**Volume per atom and band gap across crystals of space group R-3c**

The table below collects the volume per atom and band gap for 12 crystals of space group R-3c, computed with r2SCAN+rVV10 in VASP 6.6.1. As for the mean atomic mass, that's read straight off the formula rather than computed.

<table>
<tr><th>crystal</th><th>volume per atom (Å³)</th><th>band gap (eV)</th><th>mean atomic mass (u)</th></tr>
<tr><td>CaCO3</td><td>12.18</td><td>5.72</td><td>20</td></tr>
<tr><td>Y2O3</td><td>14.46</td><td>4.96</td><td>45</td></tr>
<tr><td>Sc2O3</td><td>11.71</td><td>4.74</td><td>28</td></tr>
<tr><td>LaGaO3</td><td>11.73</td><td>4.48</td><td>51</td></tr>
<tr><td>LaAlO3</td><td>10.80</td><td>4.36</td><td>43</td></tr>
<tr><td>TaAgO3</td><td>12.04</td><td>2.20</td><td>67</td></tr>
<tr><td>IrTe6Br3</td><td>31.09</td><td>1.27</td><td>120</td></tr>
<tr><td>IrTe6Cl3</td><td>29.20</td><td>1.26</td><td>106</td></tr>
<tr><td>B2Se3</td><td>21.27</td><td>1.22</td><td>52</td></tr>
<tr><td>IrTe6I3</td><td>34.63</td><td>0.99</td><td>134</td></tr>
<tr><td>Cu5Mo</td><td>12.23</td><td>0.00</td><td>69</td></tr>
<tr><td>V2O3</td><td>9.98</td><td>0.00</td><td>30</td></tr>
</table>

Nothing in the table has a volume per atom above that of IrTe6I3, 34.63 Å³, or below that of V2O3, 9.98 Å³. Broadly, crystals with a higher mean atomic mass also have a larger volume per atom, though not every pair follows this. Take LaAlO3 and CaCO3, though. The mean atomic mass of LaAlO3 is higher, 43 u to 20 u, but its volume per atom, at 10.80 Å³, is smaller than the 12.18 Å³ of CaCO3. Next, TaAgO3 and Y2O3 give us one more exception. Even though TaAgO3 has the higher mean atomic mass (67 u, compared with 45 u for Y2O3), the volume per atom of TaAgO3 is smaller, at 12.04 Å³ against 14.46 Å³. Swap one element for the next one down its group, keep the rest, and the volume per atom increases at every step: IrTe6Cl3 29.20 Å³, IrTe6Br3 31.09 Å³, IrTe6I3 34.63 Å³. Here's one grouping: 3 crystals that contain iridium, with a mean volume per atom of 31.64 Å³, and the others, with a mean of 12.93 Å³.